The following table collects entropy at 298 K, elastic constant C11, c-axis thermal expansion coefficient at 300 K and volume per atom for 14 crystals of space group P3m1. These are calculated values, obtained with PET-OMAD-S using UPET.

| crystal | entropy at 298 K (J/(K·mol of atoms)) | C11 (GPa) | c-axis thermal expansion coefficient at 300 K (×10⁻⁶/K) | volume per atom (Å³) |
|---|---|---|---|---|
| AlB2N3 | 6.33 | 552.4 | 1.4 | 7.4 |
| Al2GaN3 | 12.66 | 367.1 | 3.6 | 10.8 |
| GaBPN | 14.27 | 315.2 | 4.1 | 11.7 |
| AlNiCu | 28.71 | 229.7 | 14.9 | 12.1 |
| YGaN2 | 21.68 | 184.7 | 13.0 | 14.6 |
| ScCuS2 | 28.47 | 155.8 | 17.5 | 17.5 |
| AlGa3P4 | 26.00 | 141.2 | 4.0 | 20.2 |
| Al2BAs3 | 25.31 | 134.2 | 1.6 | 19.8 |
| InBP2 | 22.73 | 125.9 | 4.6 | 17.6 |
| Si2Sn | 28.58 | 113.5 | 2.7 | 24.4 |
| SiSn | 32.57 | 99.8 | 6.6 | 26.9 |
| BaGaSnH | 33.98 | 93.4 | 23.8 | 23.2 |
| MgZnBeTe3 | 36.02 | 75.0 | 7.2 | 27.6 |
| HgCdTe2 | 51.52 | 56.2 | 17.9 | 34.4 |

The c-axis thermal expansion coefficient at 300 K of BaGaSnH, 23.8 ×10⁻⁶/K, is the largest in the table, while that of AlB2N3, 1.4 ×10⁻⁶/K, is the smallest. If we compare the c-axis thermal expansion coefficient at 300 K with the entropy at 298 K, we see a general tendency for a larger c-axis thermal expansion coefficient at 300 K to come with a higher entropy at 298 K. YGaN2 and Si2Sn are one example that goes against this tendency. YGaN2 has the larger c-axis thermal expansion coefficient at 300 K (13.0 ×10⁻⁶/K against 2.7 ×10⁻⁶/K), but its entropy at 298 K is lower: 21.68 J/(K·mol of atoms) against 28.58 J/(K·mol of atoms). The mean c-axis thermal expansion coefficient at 300 K is 2.9 ×10⁻⁶/K for the 4 crystals that contain boron, and 11.1 ×10⁻⁶/K for those that do not.